# Lattice parameter a, formation energy, band gap and density for a set of crystals of space group Pbcm

Given: the lattice parameter a, formation energy, band gap and density of 6 crystals of space group Pbcm, as calculated with r2SCAN in VASP.

| crystal | a (Å) | formation energy (eV/atom) | band gap (eV) | density (g/cm³) |
|---|---|---|---|---|
| KCSN | 6.693 | -0.58 | 4.5 | 1.9 |
| RbAsO2 | 7.416 | -1.68 | 4.3 | 4.0 |
| CsAsO2 | 7.776 | -1.66 | 4.2 | 4.4 |
| KSeCN | 6.895 | -0.45 | 4.1 | 2.6 |
| KTeCN | 7.325 | -0.30 | 3.2 | 3.1 |
| FeGePb | 6.585 | 0.26 | 0.0 | 9.8 |

The lattice parameter a ranges from 6.585 Å for FeGePb to 7.776 Å for CsAsO2. Crystals with a higher formation energy mostly have a smaller lattice parameter a. Compare KTeCN and KCSN: KTeCN has the higher formation energy (-0.30 eV/atom, -0.58 eV/atom), but the larger lattice parameter a (7.325 Å, 6.693 Å).